Data: density and volume per atom of crystals that contain boron

Below are density and volume per atom for 18 crystals that contain boron. The values were computed with PET-OMat-S, using UPET. Mean atomic masses are taken from the formulas, not from the calculations.

<table>
<tr><th>crystal</th><th>structure</th><th>density (g/cm³)</th><th>volume per atom (Å³)</th><th>mean atomic mass (u)</th></tr>
<tr><td>VBO4</td><td>I-4</td><td>2.317</td><td>15.019</td><td>21.0</td></tr>
<tr><td>Mg6Zn2BN</td><td>P4/mmm</td><td>2.888</td><td>17.331</td><td>30.1</td></tr>
<tr><td>Na3BSe3</td><td>C2/c</td><td>3.082</td><td>24.376</td><td>45.2</td></tr>
<tr><td>BaB2C6</td><td>Amm2</td><td>3.106</td><td>13.725</td><td>25.7</td></tr>
<tr><td>Sc3Al3B2N8</td><td>Pm</td><td>3.324</td><td>10.912</td><td>21.8</td></tr>
<tr><td>Al2CuB6</td><td>C2/m</td><td>3.963</td><td>8.490</td><td>20.3</td></tr>
<tr><td>FeCuB8</td><td>C2/m</td><td>4.371</td><td>7.821</td><td>20.6</td></tr>
<tr><td>GaBO3</td><td>R-3c</td><td>4.779</td><td>8.931</td><td>25.7</td></tr>
<tr><td>GaB2N3</td><td>Imm2</td><td>4.883</td><td>7.558</td><td>22.2</td></tr>
<tr><td>InBAsP</td><td>P222_1</td><td>4.954</td><td>19.400</td><td>57.9</td></tr>
<tr><td>CeB2C2</td><td>P4/mbm</td><td>5.693</td><td>10.837</td><td>37.2</td></tr>
<tr><td>VCrB2</td><td>C2/m</td><td>5.945</td><td>8.698</td><td>31.1</td></tr>
<tr><td>FeNiB2</td><td>I-4m2</td><td>7.088</td><td>7.975</td><td>34.0</td></tr>
<tr><td>VMoB2</td><td>Amm2</td><td>7.179</td><td>9.744</td><td>42.1</td></tr>
<tr><td>RuBC</td><td>P-6m2</td><td>7.727</td><td>8.875</td><td>41.3</td></tr>
<tr><td>Co3B</td><td>P-3m1</td><td>8.117</td><td>9.595</td><td>46.9</td></tr>
<tr><td>Pd4BC</td><td>I422</td><td>10.326</td><td>12.020</td><td>74.8</td></tr>
<tr><td>TaB2</td><td>R-3m</td><td>11.391</td><td>9.844</td><td>67.5</td></tr>
</table>

The density of TaB2, 11.391 g/cm³, is the highest in the table. That of VBO4, 2.317 g/cm³, is the lowest. In most cases, the higher the mean atomic mass, the higher the density. Against the tendency: mean atomic mass 45.2 u for Na3BSe3 and 22.2 u for GaB2N3, density 3.082 g/cm³ and 4.883 g/cm³. The density of Na3BSe3 is thus lower despite its higher mean atomic mass. The density of Na3BSe3 is below that of GaB2N3 while its mean atomic mass is higher. Density is mean atomic mass divided by volume per atom, and the atoms of Na3BSe3 take up more room (24.376 Å³ against 7.558 Å³). A further exception is Mg6Zn2BN. Its mean atomic mass of 30.1 u is higher than that of FeCuB8 (20.6 u), but its density of 2.888 g/cm³ is lower than the 4.371 g/cm³ of FeCuB8. Volume per atom: 17.331 Å³ for Mg6Zn2BN, 7.821 Å³ for FeCuB8. This explains why Mg6Zn2BN is less dense than FeCuB8 despite its heavier atoms, because density equals mean atomic mass over volume per atom. The mean density is 3.698 g/cm³ among the 3 crystals that contain nitrogen and 6.003 g/cm³ among the others.